**Calculated minimum optical phonon frequency, formation energy and lattice parameter a of crystals with the Heusler structure**

The following table contains 10 crystals with the Heusler structure. For each, the minimum optical phonon frequency, formation energy and lattice parameter a were computed with WC in SIESTA.

```
crystal  min. optical phonon at Γ (cm⁻¹)  formation energy (eV/atom)  a (Å)
LiAl2Pd                              196                      −0.618   6.08
MnTlNi2                              165                       0.195   6.04
LiGa2Pd                              133                      −0.532   6.12
LiIn2Pd                              117                      −0.466   6.57
LiPdSn2                               86                      −0.399   6.72
Cs2BrCl                               66                      −2.177   8.29
LiHg2Bi                               66                      −0.191   7.19
NaHg2Bi                               61                      −0.211   7.32
Cs2IBr                                57                      −2.024   8.74
Cs2BrF                               −65                      −2.320   7.96
```

- At the two ends of the range in minimum optical phonon frequency are Cs2BrF, with −65 cm⁻¹, and LiAl2Pd, with 196 cm⁻¹.
- In general, the minimum optical phonon frequency is lower where the lattice parameter a is larger, with some exceptions.
- One departure from the trend concerns Cs2BrCl and NaHg2Bi. With a lattice parameter a of 8.29 Å, Cs2BrCl lies above NaHg2Bi at 7.32 Å, but its minimum optical phonon frequency, 66 cm⁻¹, is higher than that of NaHg2Bi, 61 cm⁻¹.
- Along the series LiAl2Pd 196 cm⁻¹, LiGa2Pd 133 cm⁻¹, LiIn2Pd 117 cm⁻¹, in which a single element is exchanged for the one below it in its group, the minimum optical phonon frequency becomes smaller at each step.

In the phonon table, a negative frequency denotes an imaginary frequency, which indicates that the structure is not stable in this form.